**Table of outward shift of the neighbours and maximum shift of a host atom for selenium vacancies**

Below are the outward shift of the neighbours and maximum shift of a host atom of 8 selenium vacancies. These were computed, not measured. We used PBE as run in VASP.

\begin{tabular}{lrrrr}
\hline
crystal & crystal structure & defect & mean outward shift of neighbours (Å) & max. shift of a host atom (Å) \\
\hline
Cs2Se5 & P2\_12\_12\_1 & Se vacancy (site 5 of 5), cell of 27 atoms & -1.0 & 1.197 \\
Cd4TeSe3 & P3m1 & Se vacancy (site 1 of 3), cell of 31 atoms & -0.1 & 0.817 \\
Zn5Se4S & R3m & Se vacancy (site 1 of 4), cell of 29 atoms & -0.2 & 0.723 \\
TeSe5 & P1 & Se vacancy (site 1 of 5), cell of 29 atoms & -0.1 & 0.268 \\
Mn6TeSe5 & R32 & Se vacancy (site 2 of 2), cell of 23 atoms & 0.2 & 0.253 \\
PdSe2 & Pa-3 & Se vacancy, cell of 23 atoms & 0.0 & 0.153 \\
Sc4Se3S3 & – & Se vacancy (6-fold site), sheet, cell of 19 atoms & 0.0 & 0.082 \\
Pb4SeS3 & Pm-3m & Se vacancy, cell of 31 atoms & 0.0 & 0.041 \\
\hline
\end{tabular}

The largest outward shift of the neighbours belonged to the Se vacancy in Mn6TeSe5. It came to 0.2 Å. The smallest belonged to the Se vacancy in Cs2Se5, at -1.0 Å. A larger maximum shift of a host atom generally went with a smaller outward shift of the neighbours. This was a tendency, not a strict rule. The Se vacancy in Mn6TeSe5 went against this. Its maximum shift of a host atom was larger than that of the Se vacancy in Sc4Se3S3 (0.253 Å against 0.082 Å). Yet its outward shift of the neighbours was larger: 0.2 Å against 0.0 Å.